This table holds calculated values of the surface energy, minimum direct gap, electron affinity and ionisation energy for 10 films with (110) faces. All calculations used PBEsol and were run in Quantum ESPRESSO 7.5.

```
crystal        crystal structure   film  surface energy (J/m²)  minimum direct gap (eV)  electron affinity (eV)  ionisation energy (eV)
Li2S(110)           antifluorite  8.0 Å                   0.57                    3.571                     1.8                    5.38
RbBr(110)              rock salt  7.3 Å                   0.22                    3.591                     1.7                    5.33
SnPbTe2(110)              P4/mmm  9.6 Å                   0.28                    0.235                     3.9                    4.11
Zn2SO(110)                P4/mmm  9.5 Å                  −0.08                    1.435                     4.9                    5.46
CaTe(110)              rock salt  6.7 Å                   0.74                    0.894                     3.0                    3.94
VGaS4(110)                  Cmcm  5.6 Å                   0.79                    0.893                     3.8                    4.69
RbH(110)               rock salt  4.2 Å                   0.24                    2.762                     0.9                    3.25
HfSnS4(110)                 Imma  5.1 Å                   0.45                    1.201                     4.9                    5.99
ZnBe3O4(110)                Amm2  6.4 Å                   1.32                    2.527                     3.6                    6.08
ZnCd2Te3(110)             Cmc2_1  4.4 Å                   0.23                    2.450                     3.2                    5.67
```

- As a rule, the electron affinity tends to be smaller where the minimum direct gap is larger.
- Against the tendency, the electron affinity of Zn2SO(110) is larger than that of VGaS4(110) (4.9 eV against 3.8 eV), even though Zn2SO(110) has the larger minimum direct gap (1.435 eV against 0.893 eV).
- The mean minimum direct gap is 1.193 eV among the 3 crystals that contain tellurium and 2.283 eV among all others.
- Of all entries, RbBr(110) has the largest minimum direct gap (3.591 eV), while SnPbTe2(110) has the smallest (0.235 eV).